# Point defects in crystals that contain indium: distance to the site's neighbours, change in volume per atom and density of states near the Fermi level

Calculations with PBE in VASP were carried out for 11 point defects in crystals that contain indium. The table gives the resulting distance to the site's neighbours, change in volume per atom and density of states near the Fermi level.

| crystal | crystal structure | defect | mean distance to neighbours (Å) | change in volume (%) | DOS within 0.4 eV of the Fermi level (states/eV per atom) |
|---|---|---|---|---|---|
| In2SbP | R3m | 14.3% S | 2.7572 | 1.27 | 0.12 |
| Na3InO2 | Pmmm | Zn-doped, cell of 24 atoms | 1.7829 | -0.65 | 0.19 |
| GaInSbP | P3m1 | 25% Si, +2% biaxial strain in the (0001) plane | 2.5599 | 1.19 | 0.21 |
| In2PTe | R-3m | Se-doped, cell of 28 atoms | 2.9541 | 1.45 | 0.25 |
| GaInAsN | P3m1 | Si-doped, cell of 36 atoms | 1.7776 | -0.80 | 0.26 |
| AlInCu | Amm2 | 25% Hg | 3.0930 | -0.16 | 0.36 |
| Mg5In2 | C2/m | 12.5% Ga | 2.9696 | -1.45 | 0.37 |
| AlGa5In2 | Fmmm | 20% Hg | 3.1048 | 4.25 | 0.41 |
| LaIn3 | Cu3Au type | 4.17% Sb | 3.4111 | 0.16 | 0.45 |
| InBi | P4/nmm | 25% Sn, +0.5% biaxial strain in the (001) plane | 3.2623 | -3.32 | 0.48 |
| InTl | R-3m | 12.5% Cd | 3.4112 | -1.91 | 0.49 |

A higher density of states near the Fermi level generally goes together with a larger distance to the site's neighbours in this table. The tendency does not hold for Si-doped GaInAsN and In2SbP with 14.3% S. Although the density of states near the Fermi level of Si-doped GaInAsN is higher (0.26 states/eV per atom, compared with 0.12 states/eV per atom), its distance to the site's neighbours of 1.7776 Å is smaller than the 2.7572 Å of In2SbP with 14.3% S.